### Surface energy and mean nearest-neighbour distance of films that contain selenium

The table lists the surface energy and mean nearest-neighbour distance of 8 films that contain selenium, all calculated with MACE-MPA-0+D3(BJ) in MACE 0.3.16.

```json
[
  {"crystal": "Na2SeO4(010)", "crystal structure": "Fddd", "film": "10.4 Å", "surface energy (J/m²)": 0.7, "mean nearest-neighbour distance (Å)": 1.859},
  {"crystal": "CuBiSeO(100)", "crystal structure": "P4/nmm", "film": "4.0 Å", "surface energy (J/m²)": 0.7, "mean nearest-neighbour distance (Å)": 2.263},
  {"crystal": "ZnAl4As4Se(11-20)", "crystal structure": "R3m", "film": "6.0 Å", "surface energy (J/m²)": 0.8, "mean nearest-neighbour distance (Å)": 2.414},
  {"crystal": "BaPSe3(010)", "crystal structure": "P2_1/c", "film": "16.3 Å", "surface energy (J/m²)": 0.5, "mean nearest-neighbour distance (Å)": 2.430},
  {"crystal": "Mg2CdSeS2(100)", "crystal structure": "Cmc2_1", "film": "6.2 Å", "surface energy (J/m²)": 0.7, "mean nearest-neighbour distance (Å)": 2.431},
  {"crystal": "MgCdSe2(11-20)", "crystal structure": "R3m", "film": "4.3 Å", "surface energy (J/m²)": 0.5, "mean nearest-neighbour distance (Å)": 2.530},
  {"crystal": "InCdAgSe3(010)", "crystal structure": "Cm", "film": "8.5 Å", "surface energy (J/m²)": 0.4, "mean nearest-neighbour distance (Å)": 2.588},
  {"crystal": "MgCd4Te2Se3(11-20)", "crystal structure": "R3m", "film": "8.8 Å", "surface energy (J/m²)": 0.4, "mean nearest-neighbour distance (Å)": 2.646}
]
```

Na2SeO4(010) has the smallest mean nearest-neighbour distance of the set and MgCd4Te2Se3(11-20) the largest, with 1.859 Å and 2.646 Å. On the whole, the surface energy falls as the mean nearest-neighbour distance rises: where the mean nearest-neighbour distance is larger, the surface energy is mostly lower.

One exception involves ZnAl4As4Se(11-20) and Na2SeO4(010). Although ZnAl4As4Se(11-20) has the larger mean nearest-neighbour distance, with 2.414 Å against 1.859 Å, its surface energy of 0.8 J/m² is higher than that of Na2SeO4(010), 0.7 J/m². BaPSe3(010) and Mg2CdSeS2(100) have nearly the same mean nearest-neighbour distance, 2.430 Å and 2.431 Å, but their surface energy differs clearly: 0.5 J/m² against 0.7 J/m².